**Calculated lattice parameter a, elastic constant C13 and elastic constant C33 of crystals of space group I-4m2 that contain sulfur**

For 8 crystals of space group I-4m2 that contain sulfur, the lattice parameter a, elastic constant C13 and elastic constant C33 were calculated with SevenNet-0 in SevenNet. The values are given below.

| crystal | a (Å) | C13 (GPa) | C33 (GPa) |
|---|---|---|---|
| Cd5TeSe2S2 | 4.35 | 38.52 | 56 |
| Be4CdS5 | 3.55 | 62.38 | 120 |
| Cd5S4O | 4.10 | 51.41 | 64 |
| Hg3Se2S | 4.37 | 39.59 | 51 |
| Zn3Se2S | 3.99 | 52.46 | 81 |
| Cd3Se2S | 4.33 | 41.67 | 57 |
| Zn4CdS5 | 3.91 | 55.97 | 92 |
| Mg3Se2S | 4.17 | 41.35 | 66 |

The highest elastic constant C33 in the table is found for Be4CdS5 (120 GPa), the lowest for Hg3Se2S (51 GPa). Crystals with a larger lattice parameter a mostly have a lower elastic constant C33. Mg3Se2S and Cd5S4O run against this. Mg3Se2S has the larger lattice parameter a (4.17 Å against 4.10 Å), but its elastic constant C33, 66 GPa, is higher than the 64 GPa of Cd5S4O. The 5 crystals that contain selenium have a mean elastic constant C33 of 62 GPa, the others one of 92 GPa.